11 crystals that contain molybdenum, Debye temperature, bulk modulus, Young's modulus and Poisson's ratio. All values calculated with PET-OMAD-S in UPET.

| crystal | elastic Debye temperature (K) | bulk modulus (GPa) | Young's modulus (GPa) | Poisson's ratio |
|---|---|---|---|---|
| AlMoN2 (R-3m) | 901.8 | 309.9 | 546.9 | 0.2059 |
| W2MoSi6 (C222) | 546.9 | 210.7 | 334.3 | 0.2355 |
| TaNbMo2As8 (Cm) | 391.3 | 137.0 | 200.9 | 0.2555 |
| TaNbMo2As8 (P1) | 390.1 | 136.5 | 199.8 | 0.2560 |
| Li6MoSiO8 (Pm) | 534.3 | 63.4 | 91.4 | 0.2598 |
| GaMo6As (Pm-3) | 473.1 | 236.2 | 316.3 | 0.2765 |
| Ti2RuMoN2 (Imm2) | 562.3 | 238.9 | 292.6 | 0.2959 |
| VMo3 (Cmmm) | 402.7 | 239.3 | 223.6 | 0.3443 |
| MoPN3 (Amm2) | 544.0 | 201.0 | 169.8 | 0.3592 |
| HfMoSi (P3m1) | 258.5 | 147.1 | 105.6 | 0.3804 |
| Nb3Mo (Fm-3m) | 262.0 | 171.7 | 102.7 | 0.4003 |

Young's modulus ranges from 91.4 GPa for Li6MoSiO8 to 546.9 GPa for AlMoN2. Bulk modulus and Young's modulus tend to rise together: where bulk modulus is higher, Young's modulus is mostly higher. Against the tendency: bulk modulus 239.3 GPa for VMo3 and 210.7 GPa for W2MoSi6, Young's modulus 223.6 GPa and 334.3 GPa. The Young's modulus of VMo3 is thus lower despite its higher bulk modulus. Mean Young's modulus: 336.4 GPa for the 3 crystals that contain nitrogen, 196.8 GPa for the rest.